Calculated with PBE+D3(BJ) in VASP, the substitution energy, distance to the site's neighbours and change in volume per atom of 13 indium-doped crystals that contain sulfur are set out below.

| crystal | crystal structure | defect | substitution energy (eV) | mean distance to neighbours (Å) | change in volume (%) |
|---|---|---|---|---|---|
| Mo4TeSe3S4 | P3m1 | In-doped, cell of 36 atoms | 3.6 | 2.8391 | 1.701 |
| ZrSn2Se5S | P3m1 | In-doped, cell of 36 atoms | 0.5 | 2.7443 | −0.232 |
| W2Mo2Se5S3 | P3m1 | In-doped, cell of 36 atoms | 4.2 | 2.7176 | 2.186 |
| PtSnSe2S2 | Pm | In-doped, cell of 24 atoms | 0.3 | 2.6767 | −2.326 |
| ZrNbMo2S8 | P3m1 | In-doped, cell of 36 atoms | 3.9 | 2.6516 | 2.334 |
| NbWSe2S2 | P3m1 | In-doped, cell of 24 atoms | 3.8 | 2.6390 | 2.185 |
| WMoSe3S | P3m1 | In-doped, cell of 24 atoms | 4.7 | 2.6263 | 3.384 |
| MoSeS | C2/m | In-doped, cell of 24 atoms | 5.0 | 2.6182 | 3.368 |
| TiSnS4 | P-3m1 | In-doped, cell of 24 atoms | 3.3 | 2.6017 | 1.158 |
| Mo2SeS3 | C2/m | In-doped, cell of 24 atoms | 5.2 | 2.5917 | 3.194 |
| TaWS4 | P-6m2 | In-doped, cell of 24 atoms | 4.2 | 2.5704 | 2.168 |
| NbSnS4 | P-3m1 | In-doped, cell of 24 atoms | 0.5 | 2.5660 | −0.973 |
| WMoS4 | R3m | In-doped, cell of 24 atoms | 5.5 | 2.5387 | 3.063 |

On the whole, a larger change in volume per atom goes with a higher substitution energy. One departure from the tendency involves In-doped WMoSe3S and In-doped WMoS4. Although In-doped WMoSe3S has the larger change in volume per atom of the two, at 3.384 % against 3.063 %, its substitution energy of 4.7 eV is lower than the 5.5 eV of In-doped WMoS4. For the 4 crystals that contain tin, the substitution energy averages 1.1 eV. The remaining entries average 4.5 eV. At 5.5 eV, the substitution energy of In-doped WMoS4 is the highest in the table. The substitution energy of In-doped PtSnSe2S2, at 0.3 eV, is the lowest.

Each defect is neutral. Its energy is given for exchange of atoms with the pure elements.